**Computed elastic constant C33 and shear modulus for a set of crystals of space group P-3m1 that contain nitrogen**

The elastic constant C33 and shear modulus given here for 13 crystals of space group P-3m1 that contain nitrogen were obtained by calculation, with PET-OMAD-S as the method and UPET as the code.

```
crystal	C33 (GPa)	shear modulus (GPa)
TiMoN2	644	188.0
HfMo3N4	658	181.7
Ti3WN4	648	173.0
TiTaN2	618	165.7
ZrNb2MoN4	644	164.2
ZrTaN2	572	164.1
YSc5N6	411	156.2
HfTi2N3	419	154.7
HfTaN2	583	152.8
Sc5InN6	384	133.7
HfW2N3	453	122.3
ScInN2	357	117.7
LaAl2N3	414	60.9
```

Across the table, crystals with a higher shear modulus mostly have a higher elastic constant C33 as well, although the link is not strict. The tendency does not hold for YSc5N6 and HfW2N3. Here the crystal with the higher shear modulus is YSc5N6 (156.2 GPa against 122.3 GPa), but the elastic constant C33 of YSc5N6 (411 GPa) is lower than that of HfW2N3 (453 GPa). With one element stepping down its group through TiTaN2 165.7 GPa, ZrTaN2 164.1 GPa, HfTaN2 152.8 GPa, the shear modulus falls from each member to the next.